## Formation energy, minimum direct gap and density of crystals of space group Cmc2_1

We calculated the formation energy, minimum direct gap and density of 12 crystals of space group Cmc2_1 with PBEsol, running the calculations in VASP 6.6.1. The table gathers the results.

| crystal | formation energy (eV/atom) | minimum direct gap (eV) | density (g/cm³) |
|---|---|---|---|
| La2Hf2O7 | −3.6384 | 3.98 | 7.90 |
| Cd3Se2S | −0.5776 | 0.71 | 5.40 |
| La2Ti2O7 | −3.4600 | 2.92 | 5.89 |
| Y3ScO6 | −3.6364 | 3.77 | 5.12 |
| Sr2YInSe5 | −1.6056 | 1.26 | 5.33 |
| Mg3Sn2O7 | −2.2483 | 2.54 | 5.27 |
| LuTaO4 | −3.2198 | 3.77 | 8.93 |
| BaSnPbO4 | −1.9268 | 2.83 | 7.88 |
| Ag2GeS3 | −0.2322 | 0.60 | 4.94 |
| La2Zr2O7 | −3.5526 | 3.70 | 5.92 |
| GaIn2N3 | −0.2174 | 0.30 | 6.77 |
| B2O3 | −2.4913 | 8.68 | 3.08 |

The formation energy and the density do not follow each other in any clear way across these crystals. Of all the crystals listed, LuTaO4 has the highest density and B2O3 the lowest density, with 8.93 g/cm³ and 3.08 g/cm³. In La2Ti2O7 5.89 g/cm³, La2Zr2O7 5.92 g/cm³, La2Hf2O7 7.90 g/cm³, a single element is replaced by the next one down its group each time, and the density goes up with each replacement. La2Hf2O7 and Y3ScO6 have nearly the same formation energy, −3.6384 eV/atom and −3.6364 eV/atom, but clearly different density: 7.90 g/cm³ against 5.12 g/cm³.